For 10 point defects in crystals that contain silicon, I give the change in volume per atom and distance to the site's neighbours below. These are calculated values, obtained with MACE-MPA-0 as implemented in MACE.

\begin{tabular}{lrrrr}
\hline
crystal & crystal structure & defect & change in volume (\%) & mean distance to neighbours (Å) \\
\hline
SiSnC2 & P3m1 & P-doped, cell of 36 atoms & -0.035 & 1.92 \\
Si2PbN4 & I-42d & Ga-doped, cell of 28 atoms & -3.931 & 1.94 \\
Si5Ge6Sn & P3m1 & C-doped, cell of 48 atoms & -1.915 & 2.06 \\
Mg2SiO4 & spinel & Se-doped, cell of 28 atoms & 8.087 & 2.17 \\
CoSi2 & fluorite & Nb-doped, cell of 24 atoms & 2.798 & 2.38 \\
TiSi & Pnma & 25\% Ge & 2.302 & 2.61 \\
WMoSi3Ge & Amm2 & Al-doped, cell of 36 atoms & -0.080 & 2.65 \\
Hf5Si3N & P6\_3/mcm & V-doped, cell of 36 atoms & -1.265 & 2.66 \\
TaW2Si6 & C2/m & Hf-doped, cell of 27 atoms & 1.648 & 2.69 \\
Ti4AlSi3 & I4/mmm & 25\% Ta & 1.677 & 2.76 \\
\hline
\end{tabular}

Se-doped Mg2SiO4 has the largest change in volume per atom here (8.087 %), while Ga-doped Si2PbN4 has the smallest (-3.931 %). Sorting by change in volume per atom does not bring the distance to the site's neighbours into any recognisable order.